# Films that contain tin: calculated band gap, surface energy, electron affinity and ionisation energy

For 18 films that contain tin, the band gap, surface energy, electron affinity and ionisation energy given below were computed with GPAW at the PBEsol level.

```
crystal            crystal structure    film  band gap (eV)  surface energy (J/m²)  electron affinity (eV)  ionisation energy (eV)
CaSnO3(0001)                     R-3  15.2 Å            3.0                   0.86                    1.33                   4.364
SnSiO4(110)                   C222_1  10.2 Å            2.5                   0.44                    5.86                   8.369
HfSnS3(010)                     Pnma   3.7 Å            2.0                   0.42                    4.27                   6.273
MgSn2Br6(10-10)                P-31m  18.5 Å            1.8                   0.17                    4.01                   5.854
SnPbSeS(11-20)                   R3m   4.2 Å            1.3                   0.23                    3.42                   4.735
Si2GeSnC2(010)                    Cm   3.4 Å            1.3                   0.94                    3.75                   5.051
PbSnS2(110)                   P4/mmm   5.8 Å            1.3                   0.13                    3.03                   4.312
MgSnAs2(11-20)                   R3m   4.3 Å            1.2                   0.46                    4.19                   5.426
SnSe(110)                  rock salt   4.2 Å            1.1                   0.24                    3.67                   4.806
MgSnPbSe3(11-20)                P3m1   8.3 Å            1.1                   0.36                    3.66                   4.782
MgSn2O5(001)                    Cmcm  15.3 Å            1.0                   1.77                    5.50                   6.541
CdSnO3(001)                     Pnma  11.0 Å            0.8                   1.24                    5.91                   6.671
Ag2SnTe3(100)                   Imm2   4.6 Å            0.6                   0.27                    4.19                   4.825
Sn2Pb3S5(010)                   C2/m   8.8 Å            0.5                   0.32                    3.59                   4.099
ZnSnSb2(110)                   I-42d   4.4 Å            0.5                   0.47                    4.33                   4.816
SnTe(001)                  rock salt   6.3 Å            0.5                   0.19                    3.41                   3.881
Sn4Pb2Te3Se3(110)               P2/m   3.8 Å            0.2                   0.49                    4.20                   4.443
Sn2PbSe2S(10-10)               P-3m1  14.5 Å            0.2                   0.41                    4.28                   4.507
```

In general, the ionisation energy is higher where the electron affinity is larger, although the relation is not strict. A counterexample is given by Sn2PbSe2S(10-10) and Si2GeSnC2(010). With an electron affinity of 4.28 eV, Sn2PbSe2S(10-10) exceeds Si2GeSnC2(010) (3.75 eV) in this respect, but its ionisation energy, 4.507 eV, is lower than the 5.051 eV found for Si2GeSnC2(010). With electron affinity values of 4.27 eV and 4.20 eV, HfSnS3(010) and Sn4Pb2Te3Se3(110) are nearly matched, yet their ionisation energy is 6.273 eV and 4.443 eV, respectively.